This table covers 13 films with (110) faces. Listed are work function and mean nearest-neighbour distance, calculated at the PBE level with SIESTA.

| crystal | crystal structure | film | work function (eV) | mean nearest-neighbour distance (Å) |
|---|---|---|---|---|
| Al(110) | fcc | 9.9 Å | 3.77 | 2.81 |
| LiAg(110) | CsCl type | 13.5 Å | 3.26 | 2.71 |
| Al2Cu3Sn10(110) | – | 8 Å, Al at the surface | 3.97 | 2.65 |
| Ir(110) | fcc | 6.8 Å | 4.51 | 2.61 |
| IrRu(110) | P4/mmm | 7.6 Å | 4.86 | 2.61 |
| TiRu(110) | – | 9 Å, Ti at the surface | 4.12 | 2.61 |
| Ti4Ta5Ni6(110) | – | 11 Å, Ti at the surface | 3.96 | 2.57 |
| NbCoPb(110) | half-Heusler | 6.3 Å | 3.96 | 2.55 |
| AlCoIrGe(110) | – | 8 Å, Ge at the surface | 4.54 | 2.51 |
| Hf2Fe3Co5(110) | – | 10 Å, Hf at the surface | 3.30 | 2.44 |
| ScInN2(110) | P4/mmm | 11.5 Å | 3.76 | 2.26 |
| WMoN(110) | I4_1md | 4.5 Å | 3.82 | 1.99 |
| IrO2(110) | rutile | 9.5 Å | 5.80 | 1.97 |

In this table, work function and mean nearest-neighbour distance show no clear relation. Of all entries, IrO2(110) shows the largest work function and LiAg(110) the smallest: 5.80 eV against 3.26 eV.